### Films with (11-20) faces that contain carbon, calculated mean nearest-neighbour distance and surface energy

Calculated values of mean nearest-neighbour distance and surface energy are given below for 18 films with (11-20) faces that contain carbon. All calculations used PET-OMat-S and were run in UPET.

| crystal | crystal structure | film | mean nearest-neighbour distance (Å) | surface energy (J/m²) |
|---|---|---|---|---|
| SiC3(11-20) | R3m | 4.2 Å | 1.56 | 1.9 |
| GeSnC2(11-20) | R3m | 5.1 Å | 1.75 | 0.7 |
| VSiC2(11-20) | R3m | 7.7 Å | 1.86 | 2.1 |
| Si2GeC(11-20) | P6_3mc | 3.4 Å | 1.94 | 0.4 |
| VMnC2(11-20) | P-6m2 | 8.0 Å | 1.95 | 3.1 |
| CrMoCN(11-20) | P-6m2 | 5.5 Å | 1.97 | 2.5 |
| Si3Ge2SnC2(11-20) | P3m1 | 9.1 Å | 2.03 | 0.6 |
| Si4C(11-20) | R3m | 3.5 Å | 2.06 | 0.7 |
| Cr2AlC(11-20) | P6_3/mmc | 5.6 Å | 2.09 | 2.6 |
| HfWC(11-20) | P3m1 | 6.2 Å | 2.10 | 2.8 |
| TaC(11-20) | WC type | 6.0 Å | 2.11 | 2.3 |
| WMo2C3(11-20) | P-6m2 | 8.6 Å | 2.12 | 3.5 |
| TaNbCN(11-20) | R3m | 4.7 Å | 2.14 | 2.5 |
| ZrHfC2(11-20) | R-3m | 6.6 Å | 2.17 | 3.1 |
| Cs2PtC2(11-20) | P-3m1 | 11.5 Å | 2.18 | 0.2 |
| GePb3C2(11-20) | P3m1 | 6.0 Å | 2.19 | -0.2 |
| Ge7C(11-20) | P3m1 | 5.7 Å | 2.29 | 0.5 |
| TiNbInC(11-20) | P-6m2 | 7.9 Å | 2.32 | 2.1 |

WMo2C3(11-20) shows the highest surface energy in the table, at 3.5 J/m², whilst GePb3C2(11-20) shows the lowest, at -0.2 J/m². In this table there is no clear relationship between mean nearest-neighbour distance and surface energy. Splitting the table, the 5 crystals that contain germanium give a mean surface energy of 0.4 J/m² and the others 2.3 J/m².